### Films with (100) faces that contain phosphorus compared by band gap, mean nearest-neighbour distance, ionisation energy and surface energy

This table covers 10 films with (100) faces that contain phosphorus. The band gap, mean nearest-neighbour distance, ionisation energy and surface energy shown for each were calculated with r2SCAN, with the unnamed plane-wave code as the code.

| crystal | crystal structure | film | band gap (eV) | mean nearest-neighbour distance (Å) | ionisation energy (eV) | surface energy (J/m²) |
|---|---|---|---|---|---|---|
| CoP2(100) | P2_1/c | 10.1 Å | 0.148 | 2.170 | 5.328 | 1.32 |
| ScPO4(100) | I-4 | 11.4 Å | 3.371 | 1.592 | 6.742 | 0.93 |
| Sr2ZnAsP(100) | Cmc2_1 | 8.4 Å | 0.905 | 2.615 | 3.229 | 0.91 |
| Ga3As2P(100) | I-4m2 | 8.0 Å | 1.327 | 2.385 | 5.300 | 0.77 |
| Ga5AsP3N(100) | Imm2 | 7.5 Å | 0.771 | 2.220 | 5.158 | 0.79 |
| Al3In2P5(100) | Imm2 | 8.0 Å | 1.881 | 2.375 | 5.839 | 0.87 |
| In5Sb2P3(100) | Imm2 | 6.5 Å | 0.778 | 2.601 | 5.186 | 0.59 |
| AlBP2(100) | C2/m | 5.9 Å | 0.202 | 1.999 | 5.035 | 0.72 |
| AlGa4As3P2(100) | I-4m2 | 7.9 Å | 1.395 | 2.376 | 5.428 | 0.80 |
| AlGa2In3P6(100) | C2 | 18.0 Å | 1.547 | 2.408 | 5.560 | 0.77 |

The largest band gap in the table belongs to ScPO4(100) (3.371 eV), and the smallest to CoP2(100) (0.148 eV). The band gap and the ionisation energy mostly move together here. A crystal with a larger band gap usually also has a higher ionisation energy. The trend does not hold for Sr2ZnAsP(100) and CoP2(100). The band gap is 0.905 eV for Sr2ZnAsP(100) and 0.148 eV for CoP2(100), while the ionisation energy is 3.229 eV for Sr2ZnAsP(100), which is lower than the 5.328 eV of CoP2(100).